The following mean nearest-neighbour distance, maximum atomic spin moment and shear modulus of 7 crystals of space group Fm-3m come from calculations I ran in Quantum ESPRESSO with PBE. The mean atomic mass column comes from the formula alone, not from the calculations.

| crystal | mean nearest-neighbour distance (Å) | max. spin moment of an atom (μB) | shear modulus (GPa) | mean atomic mass (u) |
|---|---|---|---|---|
| K2ReI6 | 3.0397 | 2.068 | 3.9 | 114.0 |
| K2ReBr6 | 2.8059 | 1.935 | 5.2 | 82.6 |
| K2ReCl6 | 2.6370 | 1.786 | 6.2 | 53.0 |
| HfNiF6 | 2.0118 | 1.709 | 35.2 | 43.9 |
| ZrNiF6 | 2.0162 | 1.704 | 34.6 | 33.0 |
| TiNiF6 | 1.9004 | 1.699 | 39.1 | 27.6 |
| K2NaCrF6 | 2.1737 | 2.379 | 24.7 | 26.7 |

TiNiF6 has the highest shear modulus in the table, at 39.1 GPa, and K2ReI6 the lowest, at 3.9 GPa. The order by mean nearest-neighbour distance is the exact reverse of the order by shear modulus for every crystal. I find no consistent direction in shear modulus as one element moves down its group: TiNiF6 39.1 GPa, ZrNiF6 34.6 GPa, HfNiF6 35.2 GPa.